# Data set on films with (100) faces that contain iodine: band gap and mean nearest-neighbour distance

The table below lists the band gap and mean nearest-neighbour distance of 6 films with (100) faces that contain iodine, as calculated with r2SCAN in VASP 6.6.1.

| crystal | crystal structure | film | band gap (eV) | mean nearest-neighbour distance (Å) |
|---|---|---|---|---|
| La3SiI5(100) | P-1 | 7.8 Å | 0.000 | 2.974 |
| CsBaI3(100) | Pnma | 9.1 Å | 4.117 | 3.504 |
| Cs2PdI6(100) | I4/mmm | 13.8 Å | 0.725 | 2.978 |
| Au4IN(100) | I-4m2 | 10.8 Å | 0.000 | 2.193 |
| InI(100) | Cmcm | 4.7 Å | 2.377 | 3.210 |
| RbAuI3(100) | C2/m | 11.7 Å | 0.899 | 2.850 |

The smallest mean nearest-neighbour distance was calculated for Au4IN(100), 2.193 Å, whereas CsBaI3(100) reaches the largest mean nearest-neighbour distance in the set, 3.504 Å. In general, the band gap is larger where the mean nearest-neighbour distance is larger. This does not hold for La3SiI5(100) compared with RbAuI3(100). With a larger mean nearest-neighbour distance, 2.974 Å versus 2.850 Å, La3SiI5(100) nonetheless has a smaller band gap, 0.000 eV versus 0.899 eV.